Table 1 lists the lattice parameter a and band gap of 8 crystals of space group P1 that contain germanium. I calculated all values with GFN1-xTB in tblite.

```json
[
  {"crystal": "Si8GeSnC10", "a (Å)": 5.531, "band gap (eV)": 1.9},
  {"crystal": "Si4GeSnN8", "a (Å)": 5.823, "band gap (eV)": 2.4},
  {"crystal": "Si9Ge3N16", "a (Å)": 5.823, "band gap (eV)": 4.0},
  {"crystal": "ZrSi4GeN8", "a (Å)": 5.860, "band gap (eV)": 2.0},
  {"crystal": "HfSi4GeN8", "a (Å)": 5.861, "band gap (eV)": 2.3},
  {"crystal": "SiGe", "a (Å)": 5.939, "band gap (eV)": 0.0},
  {"crystal": "Si16Ge3C", "a (Å)": 6.736, "band gap (eV)": 0.3},
  {"crystal": "Si6GeSn", "a (Å)": 8.060, "band gap (eV)": 0.2}
]
```

The calculated band gap is smallest for SiGe, with 0.0 eV, and largest for Si9Ge3N16, with 4.0 eV. Crystals with a larger band gap tend to have a smaller lattice parameter a, although the trend is not strict. An exception is HfSi4GeN8: its band gap of 2.3 eV is larger than that of Si8GeSnC10 (1.9 eV), but its lattice parameter a is larger, 5.861 Å compared with 5.531 Å. Splitting the table, the 4 crystals that contain nitrogen average 2.7 eV in band gap, while the others average 0.6 eV.